### Crystals of three elements: elastic constant C11, maximum zone-centre phonon frequency without LO shift, volume per atom and density

For 14 crystals of three elements, the elastic constant C11, maximum zone-centre phonon frequency without LO shift, volume per atom and density were calculated with SevenNet-l3i5 using SevenNet 0.13.0, and the results are collected in the table below.

| crystal | structure | C11 (GPa) | max. phonon at Γ, no LO shift (cm⁻¹) | volume per atom (Å³) | density (g/cm³) |
|---|---|---|---|---|---|
| Ca3ZnO4 | Pm-3m | 210.9 | 404 | 13.2 | 3.9 |
| NbAlO2 | R-3m | 511.8 | 796 | 10.1 | 6.2 |
| GaIrO4 | I4_1md | 369.1 | 707 | 10.7 | 8.4 |
| Ca3SnO | Pm-3m | 93.9 | 283 | 22.8 | 3.7 |
| HfCoAs | half-Heusler | 143.1 | 219 | 17.7 | 9.8 |
| SiSn2Pb | R3m | 56.8 | 296 | 34.3 | 5.7 |
| Si4PbC5 | I-4 | 301.3 | 735 | 11.7 | 5.4 |
| MgNi4Si | P-6m2 | 260.4 | 368 | 11.6 | 6.8 |
| Ta2WN3 | R32 | 472.8 | 523 | 10.5 | 15.5 |
| Ge3Sn3As8 | R3 | 38.4 | 217 | 26.6 | 5.2 |
| NbAlW2 | Heusler | 326.2 | 331 | 16.3 | 12.4 |
| Si2Ge3Sn | I-4m2 | 110.5 | 337 | 24.2 | 4.5 |
| CoCu5Sn6 | R-3 | 95.5 | 218 | 18.8 | 8.0 |
| BeCu3O4 | P3m1 | 174.2 | 669 | 10.3 | 5.3 |

Of the crystals in the table, NbAlO2 has the highest elastic constant C11 (511.8 GPa) and Ge3Sn3As8 the lowest (38.4 GPa). As a general tendency, rather than a rule, the crystals with a higher elastic constant C11 are those with a smaller volume per atom. NbAlW2 departs from this tendency: its elastic constant C11 is higher than that of BeCu3O4 (326.2 GPa against 174.2 GPa), yet its volume per atom is larger (16.3 Å³ against 10.3 Å³). The mean elastic constant C11 is 79.0 GPa for the 5 crystals that contain tin and 307.8 GPa for those that do not.